## Crystals of the NiAs type: density, volume per atom and band gap

For 11 crystals of the NiAs type, the density, volume per atom and band gap were calculated with r2SCAN in the unnamed plane-wave code, and the results are collected in the table.

```
crystal  density (g/cm³)  volume per atom (Å³)  band gap (eV)
SnSe               5.915                27.748           0.00
WO                15.423                10.758           0.00
NiSb               8.746                17.131           0.00
CdS                5.826                20.588           1.26
ZnO                6.871                 9.834           1.36
CaSe               3.734                26.472           2.68
BaS                4.226                33.279           2.80
BaO                6.197                20.542           2.94
KI                 3.087                44.647           4.42
KCl                1.988                31.141           5.76
NaF                2.864                12.171           7.18
```

Crystals with a higher density tend to have a smaller band gap. ZnO and SnSe go against this tendency. The density of ZnO is higher (6.871 g/cm³ against 5.915 g/cm³), while its band gap is larger: 1.36 eV against 0.00 eV. Of the crystals listed, 3 contain oxygen. Their mean density is 9.497 g/cm³, while that of the others is 4.548 g/cm³. The density ranges from 1.988 g/cm³ for KCl to 15.423 g/cm³ for WO.